Crystals of space group Cmc2_1: effective hole mass and band gap

The following table gives calculated values for the effective hole mass and band gap of 9 crystals of space group Cmc2_1. All values come from r2SCAN calculations performed in the unnamed code.

| crystal | hole mass (mₑ) | band gap (eV) |
|---|---|---|
| In3As2P | 0.095 | 0.45 |
| Ag2SiTe3 | 0.520 | 0.82 |
| Ga3As2P | 0.193 | 1.29 |
| ZnCd2Te3 | 0.259 | 1.37 |
| MgCd2Se3 | 0.418 | 1.75 |
| Al3As2P | 0.374 | 2.18 |
| NbBiO4 | 1.501 | 2.76 |
| Mg2AsN3 | 1.316 | 3.26 |
| YTaO4 | 2.125 | 4.12 |

The band gap ranges from 0.45 eV for In3As2P to 4.12 eV for YTaO4. A larger effective hole mass is usually accompanied by a larger band gap in this table.

Not every pair follows the trend. Ag2SiTe3, whose effective hole mass is larger than that of ZnCd2Te3 (0.520 mₑ versus 0.259 mₑ), has a band gap of 0.82 eV, which is smaller than the 1.37 eV found for ZnCd2Te3. A mean band gap of 1.31 eV is found for the 3 entries that contain phosphorus, against 2.35 eV for the rest of the table.